# Results for crystals that contain aluminium: mean nearest-neighbour distance, basal-plane phonon-limited resistivity at 300 K and product of resistivity and mean free path

The following 7 crystals that contain aluminium are shown with mean nearest-neighbour distance, basal-plane phonon-limited resistivity at 300 K and product of resistivity and mean free path. The calculations used PBEsol and were run in the unnamed code.

<table>
<tr><th>crystal</th><th>mean nearest-neighbour distance (Å)</th><th>basal-plane phonon-limited resistivity at 300 K (μΩ cm)</th><th>resistivity × mean free path (×10⁻¹⁶ Ω m²)</th></tr>
<tr><td>Ti2AlN (R3m)</td><td>2.247</td><td>15</td><td>14.33</td></tr>
<tr><td>Al4Ag (I4/m)</td><td>2.815</td><td>7</td><td>7.18</td></tr>
<tr><td>Al3NiCu2 (P4/mmm)</td><td>2.512</td><td>8</td><td>11.75</td></tr>
<tr><td>TiAl2Ni (P4/mmm)</td><td>2.558</td><td>14</td><td>12.25</td></tr>
<tr><td>Al3Ag (P-3m1)</td><td>2.820</td><td>6</td><td>7.42</td></tr>
<tr><td>LaAl4 (I4/mmm)</td><td>2.734</td><td>22</td><td>12.67</td></tr>
<tr><td>AlAg5 (P-62m)</td><td>2.819</td><td>6</td><td>10.48</td></tr>
</table>

Most pairs of crystals follow one pattern. The one with the larger product of resistivity and mean free path has the smaller mean nearest-neighbour distance. One exception is LaAl4 against Al3NiCu2. LaAl4 has the larger product of resistivity and mean free path (12.67 ×10⁻¹⁶ Ω m² against 11.75 ×10⁻¹⁶ Ω m²), but its mean nearest-neighbour distance is larger: 2.734 Å against 2.512 Å. The mean nearest-neighbour distance is largest for Al3Ag (2.820 Å) and smallest for Ti2AlN (2.247 Å).